# Computed volume per atom, density and formation energy of crystals of three elements

The table below covers 16 crystals of three elements. Its columns give the volume per atom, density and formation energy. None of these values was measured. They come from HSE06 calculations in the unnamed code. Mean atomic mass comes straight from the chemical formula, not from the calculations.

| crystal | structure | volume per atom (Å³) | mean atomic mass (u) | density (g/cm³) | formation energy (eV/atom) |
|---|---|---|---|---|---|
| Cr6GeSn | P-6m2 | 13.1 | 63 | 8.0 | 0.93 |
| RhIrMo6 | Pm-3 | 15.0 | 109 | 12.0 | 0.00 |
| BaNiIr2 | R3m | 22.3 | 145 | 10.8 | -0.09 |
| Ta2WMo | Heusler | 16.6 | 160 | 16.0 | -0.15 |
| Na7Ag2P3 | C2/m | 37.1 | 39 | 1.8 | -0.25 |
| TaAg2Pt2 | Cm | 16.2 | 157 | 16.1 | -0.30 |
| ZrHfSi4 | P-1 | 16.4 | 64 | 6.5 | -0.65 |
| TaVB4 | Pmma | 8.4 | 46 | 9.0 | -0.73 |
| Al2AuPt | P2_1/c | 16.3 | 112 | 11.3 | -0.79 |
| TiTa3C4 | Pmmm | 10.8 | 80 | 12.3 | -0.85 |
| LaGa3Pt | I4mm | 20.1 | 109 | 9.0 | -0.96 |
| Ti2N2O | Cmc2_1 | 16.2 | 28 | 2.9 | -1.97 |
| InAsF6 | R-3 | 16.9 | 38 | 3.7 | -2.19 |
| MgGeO3 | R-3 | 9.7 | 29 | 5.0 | -2.20 |
| MgWO4 | P2/c | 10.9 | 45 | 6.9 | -2.45 |
| ScTaO4 | Cmc2_1 | 12.7 | 48 | 6.3 | -3.21 |

In most cases a higher mean atomic mass goes with a higher density. Compare BaNiIr2 with TiTa3C4. The mean atomic mass is 145 u for BaNiIr2 and 80 u for TiTa3C4. By the tendency, you would expect the opposite of what we find: the density of BaNiIr2 is lower, 10.8 g/cm³ against 12.3 g/cm³. Heavier atoms do not always mean a denser crystal. In BaNiIr2, the volume per atom is 22.3 Å³, compared with 10.8 Å³ in TiTa3C4. That larger volume is why BaNiIr2 ends up less dense than TiTa3C4, despite its heavier atoms. The same happens with ZrHfSi4 and TaVB4. ZrHfSi4 has a higher mean atomic mass than TaVB4 (64 u vs. 46 u). But the density of ZrHfSi4 is lower: 6.5 g/cm³ vs. 9.0 g/cm³. The less dense crystal here is ZrHfSi4, even though its atoms weigh more. They simply take up more room, with 16.4 Å³ per atom instead of the 8.4 Å³ found in TaVB4. Density is mass over volume, and the volume wins in this case. Among the crystals that contain tantalum, 5 in all, the mean density is 11.9 g/cm³. Among the others it is 7.1 g/cm³. Of all crystals here, TaAg2Pt2 has the highest density: 16.1 g/cm³. Na7Ag2P3 has the lowest density: 1.8 g/cm³.